The table lists the surface energy, density of states near the Fermi level and work function of 8 films with (001) faces. All values were calculated with PBEsol in GPAW 26.7.0 with local orbitals.

```
crystal        crystal structure    film  surface energy (J/m²)  DOS within 0.2 eV of the Fermi level (states/eV per atom)  work function (eV)
Co(001)                      fcc   8.7 Å                  3.739                                                        1.2                4.06
Co2P(001)                   Pnma   6.5 Å                  2.869                                                        1.3                4.48
PtMo(001)                   Pmma  19.7 Å                  2.698                                                        0.8                5.29
HfC(001)               rock salt   7.0 Å                  2.099                                                        0.2                4.02
Ti2Si3Ge(001)               P2/c   8.6 Å                  2.011                                                        0.7                3.94
PtSi(001)                   Pnma   5.9 Å                  1.787                                                        0.5                4.78
SiP2(001)                   Pa-3  11.4 Å                  0.765                                                        0.1                4.91
AuSn4(001)                  Ccce  13.0 Å                  0.710                                                        0.6                4.21
```

The density of states near the Fermi level tends to follow the surface energy. It is mostly higher where the surface energy is higher. HfC(001) and AuSn4(001) break the tendency. With 2.099 J/m², the surface energy of HfC(001) is higher than the 0.710 J/m² of AuSn4(001). Its density of states near the Fermi level, 0.2 states/eV per atom, is lower than the 0.6 states/eV per atom of AuSn4(001). The density of states near the Fermi level is highest for Co2P(001) and lowest for SiP2(001). The values are 1.3 states/eV per atom and 0.1 states/eV per atom.